# Exercise on crystals that contain niobium: volume per atom and minimum optical phonon frequency

Using MACE 0.3.16 at the MACE-MPA-0 level, we computed the volume per atom and minimum optical phonon frequency of 11 crystals that contain niobium. The table collects these results.

| crystal | structure | volume per atom (Å³) | min. optical phonon at Γ (cm⁻¹) |
|---|---|---|---|
| Ti2NbO6 | C222 | 21.7 | 23 |
| Nb3Mo | Cmcm | 17.5 | 156 |
| NbMo3 | Cu3Au type | 17.1 | 70 |
| Nb6SiAs | Pm-3 | 17.0 | 120 |
| Ba2NbBiO6 | Fm-3m | 16.6 | -133 |
| NaScNb2O6 | P4/mmm | 12.8 | -274 |
| TiNb2VO8 | Pmmm | 11.6 | -112 |
| ZrNb5CN5 | P4mm | 11.4 | 43 |
| HfNb2CN2 | P3m1 | 11.3 | 82 |
| HfNbSi2O8 | I-4m2 | 11.0 | 144 |
| Nb2VCN2 | P-6m2 | 10.4 | 102 |

In this table the volume per atom and the minimum optical phonon frequency show no clear relation to each other. No crystal in the table exceeds Ti2NbO6 in volume per atom (21.7 Å³), and none falls below Nb2VCN2 (10.4 Å³).

Before using a structure, check its phonon table. Any negative frequency there is an imaginary frequency, so the structure would not be stable in the form shown.